## The mean nearest-neighbour distance and in-plane Young's modulus of sheets that contain sulfur

For a first look at sheets that contain sulfur, the table shows the mean nearest-neighbour distance and in-plane Young's modulus of 10 of them, as calculated with SevenNet-l3i5 in SevenNet 0.13.0.

```
crystal	mean nearest-neighbour distance (Å)	in-plane Young's modulus (N/m)
TiS2	2.429	65
GaS	2.359	59
MoSeS	2.462	79
GeSb2S4	2.658	52
ZrS2	2.581	62
GaInS2	2.457	41
ReSeS	2.439	38
ZrHf2Se3S3	2.595	57
NbSeS	2.535	61
Bi2S3	2.800	50
```

Knowing the mean nearest-neighbour distance of a crystal here does not tell you much about its in-plane Young's modulus. TiS2 and ReSeS are close in mean nearest-neighbour distance, 2.429 Å against 2.439 Å, yet they differ clearly in in-plane Young's modulus, 65 N/m against 38 N/m. The highest in-plane Young's modulus belongs to MoSeS (79 N/m), and the lowest to ReSeS (38 N/m).